### Table of formation energy and mean nearest-neighbour distance for crystals of two elements

The formation energy and mean nearest-neighbour distance listed here for 11 crystals of two elements are calculated values (vdW-DF-C09, SIESTA). The mean atomic mass is taken from the formula, not computed.

\begin{tabular}{lrrrr}
\hline
crystal & structure & mean atomic mass (u) & formation energy (eV/atom) & mean nearest-neighbour distance (Å) \\
\hline
Ir3Ru & Imm2 & 169.43 & 0.0124 & 2.6801 \\
LaTe3 & Cmcm & 130.43 & -1.1033 & 3.1925 \\
GaSb & zinc blende & 95.74 & -0.1146 & 2.6710 \\
LaGa2 & Imma & 92.79 & -0.6690 & 2.8197 \\
ZnAg & CsCl type & 86.62 & -0.0566 & 2.6992 \\
TiSn & NiAs type & 83.29 & -0.1205 & 2.8000 \\
SnS & Cmcm & 75.38 & -0.7015 & 2.6370 \\
GaSe & R3m & 74.35 & -0.5872 & 2.4664 \\
HfO2 & P2\_1/c & 70.16 & -3.8284 & 2.0725 \\
Al2Cu & P4/mmm & 39.17 & 0.0107 & 2.5124 \\
CaSi2 & I4\_1/amd & 32.08 & -0.4656 & 2.5646 \\
\hline
\end{tabular}

A plot of formation energy against mean atomic mass for these crystals would show scatter rather than a trend. The highest formation energy belongs to Ir3Ru, at 0.0124 eV/atom, and the lowest formation energy to HfO2, at −3.8284 eV/atom.